In the table, 7 point defects in crystals that contain sodium are given with their maximum atomic spin moment and gap between filled and empty levels, which were obtained from LDA calculations in VASP. All structures had been relaxed beforehand, with PBE.

\begin{tabular}{lrrrr}
\hline
crystal & crystal structure & defect & max. spin moment of an atom (μB) & gap between filled and empty levels (eV) \\
\hline
NaAuF4 & I4/mcm & F vacancy, cell of 23 atoms & 0.515 & 0.5 \\
NaTeH6O6F & R3 & H vacancy (site 1 of 2), cell of 29 atoms & 0.552 & 0.4 \\
NaScCl4 & Pbcn & Se-doped, cell of 24 atoms & 0.482 & 0.3 \\
NaLi2PS4 & I-4 & As-doped, cell of 32 atoms & 0.322 & 0.2 \\
Na2ScPCO7 & P2\_1/m & Ge-doped, cell of 48 atoms & 0.097 & 0.0 \\
KNaH2S2 & Pm & H vacancy (site 2 of 2), cell of 35 atoms & 0.392 & 0.0 \\
NaYZnN2 & I4mm & Au-doped, cell of 25 atoms & 0.259 & 0.0 \\
\hline
\end{tabular}

Of all crystals in the table, Ge-doped Na2ScPCO7 has the smallest maximum atomic spin moment (0.097 μB) and the H vacancy in NaTeH6O6F the largest (0.552 μB). Crystals with a larger gap between filled and empty levels tend to have a larger maximum atomic spin moment as well. The F vacancy in NaAuF4 and the H vacancy in NaTeH6O6F go against this. Although the gap between filled and empty levels of the F vacancy in NaAuF4 (0.5 eV) is larger than that of the H vacancy in NaTeH6O6F (0.4 eV), a smaller maximum atomic spin moment is obtained for the F vacancy in NaAuF4: 0.515 μB against 0.552 μB.